### Crystals that contain lead: band gap, volume per atom and density

Take 11 crystals that contain lead. Their band gap, volume per atom and density were worked out with HSE06 in VASP, and that is what the table shows.

```
crystal	structure	band gap (eV)	volume per atom (Å³)	density (g/cm³)
CaPb3	Cu3Au type	0.000	29.70	9.249
SrPb3	Cu3Au type	0.000	31.21	9.433
BaPb3	Cu3Au type	0.000	33.09	9.520
Ge3PbTe4	R3m	0.867	30.44	6.378
Pb2TeS	R-3m	0.921	30.32	7.861
CaMgPb2P4	P222_1	1.196	28.46	4.396
Zn2PbO4	Cmmm	1.489	12.59	7.575
Mg2SiPbP4	I-4	1.644	23.35	3.624
Hf3PbO8	Immm	3.087	12.73	9.464
PbF3	Fm-3m	3.397	22.88	4.793
BaSnPbO4	Cmc2_1	4.085	16.21	7.714
```

If you sort by band gap, the volumes per atom tend to drop as you go, so a larger band gap mostly goes with a smaller volume per atom. The tendency does not hold for every pair. PbF3 has the larger band gap (3.397 eV against 1.489 eV for Zn2PbO4), yet its volume per atom of 22.88 Å³ is larger than that of Zn2PbO4, at 12.59 Å³. If you split the table, the 3 crystals that contain oxygen come to a mean band gap of 2.887 eV, and the rest to 1.003 eV.